Fermi velocity, volume per atom, bulk modulus and shear modulus across crystals of two elements, as calculated

The Fermi velocity, volume per atom, bulk modulus and shear modulus shown for these 6 crystals of two elements are calculated values, obtained with PW91 in Quantum ESPRESSO.

| crystal | mean Fermi velocity (×10⁵ m/s) | volume per atom (Å³) | bulk modulus (GPa) | shear modulus (GPa) |
|---|---|---|---|---|
| LaIn3 (Cu3Au type) | 5.930 | 27.58 | 50.4 | 27.25 |
| YS (rock salt) | 8.560 | 21.14 | 94.9 | 43.08 |
| CoSi2 (fluorite) | 7.382 | 12.86 | 180.2 | 65.25 |
| AuPt (CsCl type) | 4.258 | 16.76 | 189.2 | 28.87 |
| ZrN (rock salt) | 10.057 | 12.12 | 251.7 | 151.41 |
| HfN (rock salt) | 10.654 | 11.71 | 271.1 | 157.29 |

Where the Fermi velocity is higher, the shear modulus is usually higher too. The rule does not hold for every pair. LaIn3 has a higher Fermi velocity than AuPt (5.930 ×10⁵ m/s against 4.258 ×10⁵ m/s), yet a lower shear modulus (27.25 GPa against 28.87 GPa).